Crystals of space group P3m1 that contain nitrogen compared by band gaps

We calculated the band gaps for 13 crystals of space group P3m1 that contain nitrogen, using optB88-vdW in CP2K, and collected the results in the table that follows. Before any of this, the structures had been relaxed with a different method, PBE. The mean atomic mass column is different from the others, since it comes straight from the formula rather than from any calculation. Whether all of these crystals can be made is not something this kind of calculation shows, and some of them exist only on paper.

```
crystal	mean atomic mass (u)	band gap (eV)
NbW2CN2	83.44	0.00
Ta2NbCN2	82.47	0.00
TaNbCN	74.97	0.00
W3Mo5N8	71.46	0.00
In2PN	68.66	0.00
AlGaIn2N4	47.80	0.53
ScGaBN3	27.92	2.34
AlGaBN3	24.92	3.14
Al2PN	24.74	0.00
YAl4BN6	24.31	2.71
Al4GaBN6	22.71	3.50
ScAl4BN6	20.64	2.63
B2PN	16.65	0.71
```

If you sort by mean atomic mass, the band gaps tend to drop as you go, so a higher mean atomic mass mostly goes with a smaller band gap. The tendency does not hold for every pair. AlGaBN3 has the higher mean atomic mass (24.92 u against 16.65 u for B2PN), yet its band gap of 3.14 eV is larger than that of B2PN, at 0.71 eV.

The mean band gap is 2.50 eV for the 6 crystals that contain boron and 0.08 eV for all the rest. The mean atomic mass of AlGaBN3 is 24.92 u and that of Al2PN is 24.74 u, about the same. Their band gaps, though, come out quite different: 3.14 eV and 0.00 eV.